**Bulk modulus, minimum optical phonon frequency, elastic constant C44 and longitudinal speed of sound for a set of crystals of space group P3m1**

For each of 17 crystals of space group P3m1, bulk modulus, minimum optical phonon frequency, elastic constant C44 and longitudinal speed of sound are given. These were obtained with PET-OMAD-S, run in UPET 0.3.1.

| crystal | bulk modulus (GPa) | min. optical phonon at Γ (cm⁻¹) | C44 (GPa) | longitudinal speed of sound (km/s) |
|---|---|---|---|---|
| NbW2CN2 | 337.21 | 103 | 162.1 | 6.6 |
| TiNb2Mo3N6 | 321.80 | 91 | 231.3 | 8.3 |
| Zr2VCN2 | 249.30 | 144 | 182.2 | 8.0 |
| TaNb3Si2C6 | 201.92 | 44 | 42.2 | 6.8 |
| LuYGaN3 | 179.43 | 76 | 65.6 | 5.4 |
| Al5BPN5 | 179.01 | 95 | 89.7 | 10.1 |
| Al3GaIn4N8 | 157.22 | 43 | 58.0 | 6.6 |
| Y2AlInN4 | 124.39 | 52 | 25.2 | 5.7 |
| Al3In3P2N4 | 115.34 | 44 | 38.3 | 6.1 |
| TiGeSnC | 89.80 | 54 | 26.4 | 4.7 |
| ZnHgS2 | 64.91 | 40 | 20.1 | 3.9 |
| In3SbPN | 62.65 | 34 | 18.6 | 3.9 |
| Zn3CdTeS3 | 61.69 | 34 | 18.8 | 4.4 |
| Si3GeSn2 | 60.17 | 40 | 29.3 | 4.7 |
| CaAlSiH | 55.18 | 183 | 40.7 | 6.7 |
| Mg3ZnSe4 | 49.13 | 34 | 12.4 | 4.3 |
| AlGaIn2Sb4 | 44.74 | 30 | 19.4 | 3.7 |

A tendency is seen: as the minimum optical phonon frequency rises, the elastic constant C44 mostly rises with it. Compare TiGeSnC (minimum optical phonon frequency 54 cm⁻¹, elastic constant C44 26.4 GPa) with Al3GaIn4N8 (minimum optical phonon frequency 43 cm⁻¹, elastic constant C44 58.0 GPa). TiGeSnC has the higher minimum optical phonon frequency, yet the lower elastic constant C44.